Calculated volume per atom, Fermi velocity and formation energy of crystals that contain germanium

The volume per atom, Fermi velocity and formation energy of 6 crystals that contain germanium were obtained from r2SCAN calculations performed with GPAW 26.7.0 and are collected in the table.

```
crystal	structure	volume per atom (Å³)	mean Fermi velocity (×10⁵ m/s)	formation energy (eV/atom)
TiGe2	Immm	15.93	6.12	-0.237
Zn2Ge	antifluorite	17.63	10.51	0.081
ZnGeTe2	P4/mmm	24.74	6.33	-0.125
GeSnPb2	P-4m2	34.98	6.53	0.174
Cu2Ge	antifluorite	14.92	10.78	0.150
LiCd2Ge	F-43m	19.38	9.98	-0.018
```

Of all entries, GeSnPb2 has the highest formation energy and TiGe2 the lowest, with 0.174 eV/atom and -0.237 eV/atom respectively. Crystals with a higher formation energy tend to have a higher Fermi velocity as well. GeSnPb2 goes against this: its formation energy is higher than that of Zn2Ge (0.174 eV/atom against 0.081 eV/atom), yet its Fermi velocity is lower (6.53 ×10⁵ m/s against 10.51 ×10⁵ m/s).